Distance to the site's neighbours and substitution energy across zinc-doped crystals

We calculate the distance to the site's neighbours and substitution energy of 9 zinc-doped crystals with BEEF-vdW, using VASP, and collect the results below.

```
crystal,crystal structure,defect,mean distance to neighbours (Å),substitution energy (eV)
Pd9Sn2Bi,P4/mmm,"Zn-doped, cell of 24 atoms",2.847,0.441
AlNi7,Fm-3m,"Zn-doped, cell of 32 atoms",2.527,1.103
V3Cu2,I4/mmm,"Zn-doped, cell of 25 atoms",2.759,-0.108
HfNi2Si2,I4/mmm,"Zn-doped, cell of 25 atoms",2.359,1.588
TiTaAl2,P4/mmm,"Zn-doped, cell of 32 atoms",2.855,0.564
TiAlCu2,Heusler,"Zn-doped, cell of 32 atoms",2.629,0.440
Al2Pt,antifluorite,"Zn-doped, cell of 24 atoms",2.631,0.742
AlCo,CsCl type,"Zn-doped, cell of 32 atoms",2.494,1.116
Rh,fcc,"Zn-doped, cell of 27 atoms",2.721,-0.379
```

Crystals with a higher substitution energy mostly have a smaller distance to the site's neighbours. Zn-doped TiTaAl2 and Zn-doped Rh go the other way. Zn-doped TiTaAl2 has the higher substitution energy, 0.564 eV against -0.379 eV, and still its distance to the site's neighbours is larger, 2.855 Å against 2.721 Å. At 1.588 eV, the substitution energy of Zn-doped HfNi2Si2 is the highest in the set. Zn-doped Rh has the lowest, -0.379 eV. The defects carry no charge. Their energies assume that atoms are exchanged with the pure elements.